Calculations with PBEsol in VASP 6.6.1 give the static permittivity, electronic permittivity and band gap of the 9 crystals that contain oxygen shown in the table.

```
crystal              static relative permittivity  electronic relative permittivity  band gap (eV)
ZrSiO4 (P-6m2)                               4.18                               2.3          4.980
ZrO2 (I4_1/amd)                             15.55                               4.5          3.890
ZnSiO3 (Pnma)                               19.58                               4.1          3.726
Ba3ZrHf2O9 (P4/mmm)                         49.11                               4.8          3.271
BaSrScTaO6 (F-43m)                          81.55                               4.9          3.068
Ti2ZnCdO6 (R3)                              23.97                               5.8          3.068
SrLaTiAlO6 (F-43m)                          55.32                               5.2          2.864
Zr3TiO8 (Immm)                              71.43                               5.8          2.530
NaAgO (I4/mmm)                               6.70                               4.7          1.303
```

The static permittivity ranges from 4.18 for ZrSiO4 to 81.55 for BaSrScTaO6. The electronic permittivity and the static permittivity tend to rise together: where the electronic permittivity is higher, the static permittivity is usually higher too. The trend does not hold for every pair. Ti2ZnCdO6 has the higher electronic permittivity (5.8 against 4.9), yet its static permittivity is lower than that of BaSrScTaO6 (23.97 against 81.55).